Calculated elastic constant C33, elastic constant C13 and Poisson's ratio of crystals that contain bromine

This table summarises the elastic constant C33, elastic constant C13 and Poisson's ratio of 7 crystals that contain bromine. Each value comes from an r2SCAN+D3(BJ) calculation run in VASP.

```
crystal   structure  C33 (GPa)  C13 (GPa)  Poisson's ratio
PBr3           P6_3        9.5       6.00            0.278
MgBr2     CdI2 type       24.2       7.12            0.247
La2GeBr2       R-3m       24.6      11.87            0.249
AuBr       P4_2/ncm       21.9      14.13            0.321
HgBr         I4/mmm       96.3      16.34            0.362
LiBr       wurtzite       34.3      16.88            0.356
CuBr       wurtzite       85.8      41.49            0.405
```

There is a broad tendency for a higher elastic constant C13 to go with a higher Poisson's ratio. Compare MgBr2 with PBr3: the former has the higher elastic constant C13, at 7.12 GPa against 6.00 GPa, but its Poisson's ratio of 0.247 is lower than the 0.278 of PBr3. CuBr tops the table for Poisson's ratio with 0.405, while MgBr2 comes last with 0.247.